# Computed maximum atomic spin moment, band gap and density across crystals that contain oxygen

Calculations with LDA in CP2K provided the maximum atomic spin moment, band gap and density of 7 crystals that contain oxygen, which are summarized in the table below.

```
crystal  structure  max. spin moment of an atom (μB)  band gap (eV)  density (g/cm³)
Fe3PO7         R3m                             4.152            0.2              4.1
AlFeO3         R3c                             4.138            0.2              4.8
MnO2          Pnnm                             2.524            0.0              5.5
MnO2      P4_2/mnm                             2.523            0.0              5.5
TiCrO3         R3c                             2.325            0.0              5.2
Ni3SO6          R3                             1.545            0.2              5.8
NiO      rock salt                             0.000            0.0              7.5
```

The maximum atomic spin moment and the density tend to move in opposite directions: a larger maximum atomic spin moment usually comes with a lower density. An exception is found in MnO2 (Pnnm) and TiCrO3. The maximum atomic spin moment is 2.524 μB for MnO2 (Pnnm) and 2.325 μB for TiCrO3, so MnO2 (Pnnm) has the larger maximum atomic spin moment, while its density, 5.5 g/cm³, is higher than that of TiCrO3, 5.2 g/cm³. Among these crystals, NiO has the highest density (7.5 g/cm³), while Fe3PO7 has the lowest (4.1 g/cm³).